## Films with (110) faces and their ionisation energy and electron affinity

This table covers ionisation energy and electron affinity for 9 films with (110) faces. The numbers come from calculations. They were run in Quantum ESPRESSO with PW91. The structures came from an earlier relaxation. That relaxation used PBEsol.

```
crystal       crystal structure                    film  ionisation energy (eV)  electron affinity (eV)
LiCl(110)                     –  7 Å, Li at the surface                   6.831                   1.736
HfNF(110)          half-Heusler                  16.3 Å                   4.966                   1.802
TlBr(110)             rock salt                  13.9 Å                   5.301                   2.878
YScN2(110)               P4/mmm                   9.4 Å                   3.144                   3.060
SiGe(110)           zinc blende         9.8 Å, H-capped                   4.582                   3.487
LiAgCl2(110)                  –  7 Å, Ag at the surface                   6.070                   4.037
InP(110)            zinc blende                  10.4 Å                   5.198                   4.134
GaN(110)            zinc blende                   9.5 Å                   5.838                   4.206
InAs(110)           zinc blende                  12.9 Å                   4.870                   4.313
```

The electron affinity and the ionisation energy show no clear relation in this table.